Films that contain tellurium: ionisation energy and minimum direct gap

The ionisation energy and minimum direct gap shown for the following 12 films that contain tellurium were obtained by calculation, with PBEsol as the method and GPAW as the code.

| crystal | crystal structure | film | ionisation energy (eV) | minimum direct gap (eV) |
|---|---|---|---|---|
| MgHgTeSe(11-20) | P3m1 | 4.4 Å | 5.8 | 2.092 |
| MgTe(10-10) | P6_3mc | 11.8 Å | 5.7 | 1.928 |
| Zn2TeSe(110) | – | 8 Å, Te at the surface | 5.0 | 1.659 |
| ZnTe(10-10) | wurtzite | 14.8 Å | 5.1 | 1.590 |
| Cs2RbIn3Te6(101) | – | 8 Å, Cs at the surface | 4.4 | 1.531 |
| AlInTeC(11-20) | R3m | 3.9 Å | 5.1 | 1.519 |
| Sn3Te2Se(11-20) | P-3m1 | 4.4 Å | 4.7 | 1.032 |
| BaTe(110) | rock salt | 7.4 Å | 3.6 | 0.851 |
| YCuTe2(11-20) | P3m1 | 6.4 Å | 4.7 | 0.850 |
| Pb2TeSe(010) | Pmc2_1 | 15.0 Å | 3.7 | 0.594 |
| GeTe(11-20) | – | 10 Å, Ge at the surface | 4.8 | 0.573 |
| ScCoTe(110) | half-Heusler | 4.2 Å | 3.5 | 0.207 |

Of all entries, ScCoTe(110) shows the lowest ionisation energy, 3.5 eV, while MgHgTeSe(11-20) shows the highest, 5.8 eV. In most cases, a crystal whose ionisation energy is higher also has a larger minimum direct gap. One exception is GeTe(11-20). Its ionisation energy of 4.8 eV is higher than the 4.4 eV of Cs2RbIn3Te6(101), but its minimum direct gap, 0.573 eV, is smaller than that of Cs2RbIn3Te6(101), 1.531 eV.